Computed mean nearest-neighbour distance and density for crystals that contain silicon

This table lists the mean nearest-neighbour distance and density of 17 crystals that contain silicon, calculated with rigid-ion Morse in LAMMPS. The mean atomic mass is taken from the formula rather than from the calculations.

```
crystal            mean atomic mass (u)  mean nearest-neighbour distance (Å)  density (g/cm³)
Ba2SiO4 (I4/mmm)                     52                                 2.09            6.109
SiGe2SnO8 (Pm)                       35                                 1.86            5.975
SnSiO4 (P2_12_12)                    35                                 1.80            5.785
SiGeO4 (C2/m)                        27                                 1.84            5.133
SiGeO4 (P-42_1m)                     27                                 1.84            5.133
Zr3SiO8 (Cmmm)                       36                                 1.95            5.121
ZrSiO4 (I4_1/a)                      31                                 1.73            5.106
Zn2SiO4 (I-42d)                      32                                 1.71            4.667
ZrSi3O8 (Cmmm)                       25                                 1.83            4.458
SiGeO4 (Cc)                          27                                 1.62            3.015
Ca2SiO4 (P2_1/c)                     25                                 1.81            2.971
Ca2SiO4 (Pnma)                       25                                 1.81            2.949
SiO2 (P3_121)                        20                                 1.59            2.624
TiSi2O6 (C222)                       22                                 1.62            2.379
SiO2 (P2_13)                         20                                 1.59            2.348
Li4SiO4 (P-1)                        13                                 1.77            2.331
SiO2 (P6_3/mmc)                      20                                 1.61            1.955
```

The mean nearest-neighbour distance hardly tells SnSiO4 and Ca2SiO4 (Pnma) apart (1.80 Å against 1.81 Å). The density does, with 5.785 g/cm³ against 2.949 g/cm³. On the whole, a larger mean nearest-neighbour distance goes along with a higher density in this table. Ca2SiO4 (Pnma) and Zn2SiO4 go against the trend. With 1.81 Å against 1.71 Å, Ca2SiO4 (Pnma) has the larger mean nearest-neighbour distance, yet its density of 2.949 g/cm³ is lower than the 4.667 g/cm³ of Zn2SiO4.